Here are 6 sheets that contain gallium, each with its ionisation energy and mean nearest-neighbour distance as calculated using rVV10 in the unnamed code.

```
crystal	form	ionisation energy (eV)	mean nearest-neighbour distance (Å)
Al2GaTe3	2 layers	5.128	2.61
GaAsP2Se6	single layer	5.337	2.38
GaS	single layer	6.333	2.37
Ga2AsI	single layer	4.935	2.60
TiGaCl6	single layer	5.677	2.42
GaSe	3 layers	5.432	2.50
```

Of all the crystals here, GaS has the highest ionisation energy, at 6.333 eV, and Ga2AsI the lowest ionisation energy, at 4.935 eV. The mean nearest-neighbour distance and the ionisation energy pull in opposite directions for most of these crystals, a larger mean nearest-neighbour distance generally coming with a lower ionisation energy. The comparison of Al2GaTe3 with Ga2AsI goes against the trend. With 2.61 Å to 2.60 Å, Al2GaTe3 has the larger mean nearest-neighbour distance, but with 5.128 eV to 4.935 eV, its ionisation energy is the higher of the two.